Using VASP, the densities of states near the Fermi level of the 14 crystals that contain platinum collected in this table were computed with HSE06. For every crystal, the structure entering these calculations had first been relaxed with r2SCAN. The mean atomic mass is not a calculated result but follows directly from the chemical formula.

| crystal | structure | DOS within 0.2 eV of the Fermi level (states/eV per atom) | mean atomic mass (u) |
|---|---|---|---|
| PtSe2 | Pnnm | 0.333 | 118 |
| PtW3 | Pm-3n | 0.667 | 187 |
| TiPt | CsCl type | 0.887 | 121 |
| Ta2Al3Pt | R-3m | 0.289 | 106 |
| Nb2PtW | Amm2 | 0.694 | 141 |
| Al3Pt5 | Cmmm | 0.238 | 132 |
| NbPt | Pmma | 0.568 | 144 |
| MnPt3 | Cu3Au type | 0.485 | 160 |
| ZrTi2PtSi4 | Pm | 0.243 | 62 |
| PtMo3 | Pm-3n | 0.574 | 121 |
| BaPt2B2 | I4/mmm | 0.196 | 110 |
| TiPtSiGe | Pmn2_1 | 0.319 | 86 |
| Ni2PtSi4 | R-3m | 0.213 | 61 |
| CoPtO2 | R-3m | 0.055 | 72 |

There is a general tendency for the density of states near the Fermi level to be higher where the mean atomic mass is higher. An exception is MnPt3: its mean atomic mass (160 u) is higher than that of TiPt (121 u), yet its density of states near the Fermi level, 0.485 states/eV per atom, is lower than that of TiPt (0.887 states/eV per atom). At the upper end of the range of density of states near the Fermi level lies TiPt with 0.887 states/eV per atom, and at the lower end CoPtO2 with 0.055 states/eV per atom.